# Sheets that contain bromine, with calculated layer spacing, band gap and energy above the bulk

The data cover 9 sheets that contain bromine. Their layer spacing, band gap and energy above the bulk were computed in Quantum ESPRESSO at the PBE+D3(BJ) level.

<table>
<tr><th>crystal</th><th>form</th><th>layer spacing (Å)</th><th>band gap (eV)</th><th>energy above the bulk (J/m²)</th></tr>
<tr><td>Mg2BrCl3</td><td>2 layers</td><td>6.057</td><td>5.5</td><td>0.20</td></tr>
<tr><td>MgIBr</td><td>2 layers</td><td>6.563</td><td>3.4</td><td>0.22</td></tr>
<tr><td>SbBr3</td><td>2 layers</td><td>6.446</td><td>2.4</td><td>0.18</td></tr>
<tr><td>In2BrClO2</td><td>2 layers</td><td>8.419</td><td>2.1</td><td>0.23</td></tr>
<tr><td>CdHgBr4</td><td>2 layers</td><td>6.326</td><td>2.0</td><td>0.21</td></tr>
<tr><td>AuBr</td><td>2 layers</td><td>6.298</td><td>1.6</td><td>0.31</td></tr>
<tr><td>Ag4I2BrCl</td><td>2 layers</td><td>5.818</td><td>1.4</td><td>0.36</td></tr>
<tr><td>Sn2BrN</td><td>2 layers</td><td>10.922</td><td>0.4</td><td>0.29</td></tr>
<tr><td>Zn2PBr</td><td>3 layers</td><td>6.844</td><td>0.0</td><td>0.33</td></tr>
</table>

Crystals with a larger band gap mostly have a lower energy above the bulk. This is a tendency, and exceptions occur. Mg2BrCl3 and SbBr3 go against this tendency. Mg2BrCl3 has the larger band gap of the two (5.5 eV against 2.4 eV). Yet its energy above the bulk is higher (0.20 J/m² against 0.18 J/m²). The energy above the bulk ranges from 0.18 J/m² for SbBr3 to 0.36 J/m² for Ag4I2BrCl.